### Crystals that contain silicon: computed mean nearest-neighbour distance, maximum atomic spin moment and formation energy

The table below lists the mean nearest-neighbour distance, maximum atomic spin moment and formation energy of 7 crystals that contain silicon, calculated with PBEsol in VASP 6.6.1. The mean atomic mass in the table is not a result of the calculations but follows directly from the formula.

| crystal | structure | mean atomic mass (u) | mean nearest-neighbour distance (Å) | max. spin moment of an atom (μB) | formation energy (eV/atom) |
|---|---|---|---|---|---|
| FeCoSi2 | P2_1 | 43 | 2.28 | 0.7 | −0.6815 |
| VCo6Si3Ge3 | P6mm | 54 | 2.35 | 0.6 | −0.4173 |
| VNiSiGe | Pmn2_1 | 53 | 2.41 | 0.7 | −0.2428 |
| SmNi2Si3 | P6/mmm | 59 | 2.48 | 5.3 | −0.6777 |
| Cr5AlSi4 | P4/mmm | 40 | 2.48 | 1.8 | −0.1100 |
| MnRu2Si | Heusler | 71 | 2.53 | 2.8 | −0.4683 |
| EuZnSi | Immm | 82 | 2.65 | 6.5 | −0.5531 |

A larger maximum atomic spin moment mostly goes together with a larger mean nearest-neighbour distance in this table. An exception is found for FeCoSi2 and VCo6Si3Ge3: FeCoSi2 has the larger maximum atomic spin moment of the two (0.7 μB against 0.6 μB), yet its mean nearest-neighbour distance is smaller (2.28 Å against 2.35 Å). Of all entries, EuZnSi has the largest mean nearest-neighbour distance, at 2.65 Å, while FeCoSi2 has the smallest mean nearest-neighbour distance, at 2.28 Å.